**Computed mean nearest-neighbour distance, band gap and work function across films that contain oxygen**

The following table gives mean nearest-neighbour distance, band gap and work function for each of 9 films that contain oxygen, as calculated at the r2SCAN level in the unnamed code.

| crystal | crystal structure | film | mean nearest-neighbour distance (Å) | band gap (eV) | work function (eV) |
|---|---|---|---|---|---|
| Hf2SeO3(110) | – | 11 Å, Se at the surface | 2.123 | 0.000 | 3.897 |
| Sr2CuO3(001) | Immm | 12.7 Å | 2.133 | 0.000 | 1.978 |
| TiRuO4(010) | Cmmm | 13.2 Å | 1.909 | 0.000 | 5.994 |
| NbO(110) | Pm-3m | 7.9 Å | 2.062 | 0.000 | 3.233 |
| MgZnO2(100) | Cmmm | 15.7 Å | 1.920 | 0.000 | 6.025 |
| W3SO5(110) | – | 10 Å, S at the surface | 2.001 | 0.000 | 4.906 |
| Zr3O2(10-11) | – | 12 Å, Zr at the surface | 2.191 | 0.000 | 2.913 |
| TiIrO4(010) | Cmmm | 9.7 Å | 1.927 | 0.000 | 5.955 |
| TiNbO4(100) | I-4m2 | 7.8 Å | 1.882 | 0.000 | 3.660 |

There is a general tendency for the work function to be smaller in crystals whose mean nearest-neighbour distance is larger. Not every pair follows the rule. For TiIrO4(010) the mean nearest-neighbour distance is 1.927 Å and for TiNbO4(100) it is 1.882 Å, yet the work function of TiIrO4(010) (5.955 eV) is larger than that of TiNbO4(100) (3.660 eV). Among these crystals, Zr3O2(10-11) has the largest mean nearest-neighbour distance (2.191 Å), while TiNbO4(100) has the smallest (1.882 Å). The mean nearest-neighbour distance is almost equal for Hf2SeO3(110) (2.123 Å) and Sr2CuO3(001) (2.133 Å), whereas the work function is 3.897 eV for the former and 1.978 eV for the latter.